These 10 crystals of space group P-4m2 are listed with their estimated Vickers hardness, elastic constant C33 and bulk modulus, which we calculated with PBE in VASP 6.6.1.

| crystal | estimated Vickers hardness (GPa) | C33 (GPa) | bulk modulus (GPa) |
|---|---|---|---|
| AlGaIn2Sb4 | 3.44 | 62.4 | 41.14 |
| GaAlSb2 | 4.38 | 74.5 | 47.11 |
| Ge3Sn | 5.11 | 84.9 | 51.03 |
| InBAs2 | 6.18 | 142.8 | 73.91 |
| Al2GaInP4 | 6.49 | 113.8 | 74.99 |
| Ga2AsN | 6.80 | 132.6 | 93.13 |
| GaAlP2 | 7.40 | 124.6 | 79.50 |
| SiGe3 | 7.68 | 117.0 | 67.44 |
| Si3C | 12.04 | 237.2 | 122.48 |
| Al2GaInN4 | 13.86 | 236.8 | 167.87 |

A higher bulk modulus usually comes with a higher elastic constant C33 here, with some exceptions. Compare GaAlP2 and InBAs2. The bulk modulus of GaAlP2 is higher (79.50 GPa against 73.91 GPa), but its elastic constant C33 is lower (124.6 GPa against 142.8 GPa). Al2GaInN4 has the highest bulk modulus in the table, 167.87 GPa, while AlGaIn2Sb4 has the lowest, 41.14 GPa.